Longitudinal speed of sound, elastic constant C12 and elastic constant C11 of crystals that contain carbon

Below are 14 crystals that contain carbon. The longitudinal speed of sound, elastic constant C12 and elastic constant C11 shown for them are MACE-MPA-0 results from MACE 0.3.16.

```
crystal      structure  longitudinal speed of sound (km/s)  C12 (GPa)  C11 (GPa)
Si2SnC           I-42d                                 4.9         87        105
In2CO            P-6m2                                 4.5         95        130
MgHgC2O6           R-3                                 5.1         93        173
Ge5C3            P-43m                                 6.7        150        234
TiTa2SiC4         P3m1                                 5.7        128        268
AlInCO          P6_3mc                                 6.8        116        271
Mg2Fe3Co3C2      P-4m2                                 6.6         98        296
WMoGeC            P3m1                                 5.2        150        319
AlGaW4C2         P-6m2                                 5.0        154        328
Zr4AlC3       P6_3/mmc                                 7.8        108        361
HfTiWC2            R3m                                 5.6        130        404
ZrC          rock salt                                 9.0        152        528
NbMo3C2N2         P3m1                                 8.2        250        573
NbC          rock salt                                 8.6        170        664
```

Put the elastic constant C11 next to the longitudinal speed of sound. Where the elastic constant C11 is higher, the longitudinal speed of sound is mostly higher as well. Not every pair follows this. For AlGaW4C2, the elastic constant C11 is 328 GPa, above the 234 GPa of Ge5C3. But the longitudinal speed of sound of AlGaW4C2 is 5.0 km/s, which is lower than the 6.7 km/s of Ge5C3.

In the table, ZrC has the highest longitudinal speed of sound. That value is 9.0 km/s. At the other end sits In2CO, with 4.5 km/s. Look at the 3 crystals that contain tungsten. On average their longitudinal speed of sound is 5.3 km/s. For the rest it is 6.7 km/s.